Computed mean nearest-neighbour distance, ionisation energy and band gap across films with (0001) faces

The table below lists mean nearest-neighbour distance, ionisation energy and band gap for 10 films with (0001) faces, all calculated at the PBEsol level with VASP 6.6.1.

\begin{tabular}{lrrrrr}
\hline
crystal & crystal structure & film & mean nearest-neighbour distance (Å) & ionisation energy (eV) & band gap (eV) \\
\hline
Na3Bi(0001) & P6\_3/mmc & 4.8 Å & 3.102 & 2.780 & 0.2 \\
Li2MgPb(0001) & P6\_3/mmc & 4.3 Å & 2.769 & 2.805 & 0.3 \\
RbSn3(0001) & P6\_3/mmc & 5.4 Å & 3.237 & 3.478 & 0.5 \\
K3Sb(0001) & P6\_3/mmc & 5.3 Å & 3.530 & 2.324 & 0.6 \\
Mg2Pt3O8(0001) & R-3m & 14.5 Å & 2.011 & 6.702 & 1.3 \\
Al2S3(0001) & R-3c & 10.9 Å & 2.345 & 6.968 & 1.3 \\
Lu2S3(0001) & R-3c & 12.0 Å & 2.597 & 7.113 & 2.1 \\
SiO2(0001) & P3\_221 & 16.4 Å & 1.606 & 8.363 & 3.8 \\
LiNbO3(0001) & R-3 & 14.2 Å & 1.922 & 6.747 & 4.0 \\
LuOF(0001) & R-3m & 12.4 Å & 2.253 & 6.526 & 4.4 \\
\hline
\end{tabular}

At 8.363 eV, the ionisation energy of SiO2(0001) is the highest in the set, while K3Sb(0001) comes lowest with 2.324 eV. Crystals with a larger mean nearest-neighbour distance mostly have a lower ionisation energy, though not in every case.

The trend does not hold for Lu2S3(0001) and Mg2Pt3O8(0001). Although Lu2S3(0001) has the larger mean nearest-neighbour distance (2.597 Å against 2.011 Å), its ionisation energy is higher: 7.113 eV against 6.702 eV. For the rest of the table the mean ionisation energy is 4.245 eV, whereas the 4 crystals that contain oxygen average 7.085 eV.